Calculated mean nearest-neighbour distance and surface energy of films that contain silicon

Listed: mean nearest-neighbour distance and surface energy of 14 films that contain silicon. All values were calculated with SevenNet-l3i5 in SevenNet.

```
crystal           crystal structure    film  mean nearest-neighbour distance (Å)  surface energy (J/m²)
SiGe2C(11-20)                  P3m1   5.4 Å                                2.082                   0.78
HfTiSi2(010)                 Pmc2_1  10.3 Å                                2.518                   2.12
SiS2(110)                     I-42d   8.0 Å                                2.084                   0.48
NiIrSi4(11-20)                 R-3m   5.9 Å                                2.366                   1.24
TiSi2(001)                     Cmcm   9.0 Å                                2.523                   1.81
ZnSiN2(11-20)                  P3m1   4.6 Å                                1.770                   1.25
Pt2SiGe(100)                 Pmn2_1   7.3 Å                                2.434                   1.08
ZrTiSi2(100)                 Pmn2_1   5.6 Å                                2.573                   1.84
Ti2GaSi(010)                 Pmc2_1   5.1 Å                                2.538                   1.73
PtIrSi2(010)                 P2_1/m   3.5 Å                                2.360                   1.08
Li2ZnSi3(11-20)                P3m1   4.1 Å                                2.439                   0.59
CoSi(001)                     P2_13   6.6 Å                                2.305                   1.56
Ni2Pd3PtSi3(010)               Amm2   5.3 Å                                2.367                   1.60
PtSi(001)                      Pnma   9.0 Å                                2.449                   1.27
```

- The mean nearest-neighbour distance and the surface energy tend to increase together.
- Li2ZnSi3(11-20) and ZnSiN2(11-20) run against this. Li2ZnSi3(11-20) has the larger mean nearest-neighbour distance (2.439 Å against 1.770 Å), but its surface energy, 0.59 J/m², is lower than the 1.25 J/m² of ZnSiN2(11-20).
- An exception is also observed between Pt2SiGe(100) and CoSi(001). With mean nearest-neighbour distance values of 2.434 Å and 2.305 Å, the larger mean nearest-neighbour distance belongs to Pt2SiGe(100). However, the surface energy of Pt2SiGe(100) (1.08 J/m²) is lower than that of CoSi(001) (1.56 J/m²).
- Li2ZnSi3(11-20) and PtSi(001) have nearly the same mean nearest-neighbour distance (2.439 Å and 2.449 Å) but clearly different surface energies (0.59 J/m² and 1.27 J/m²).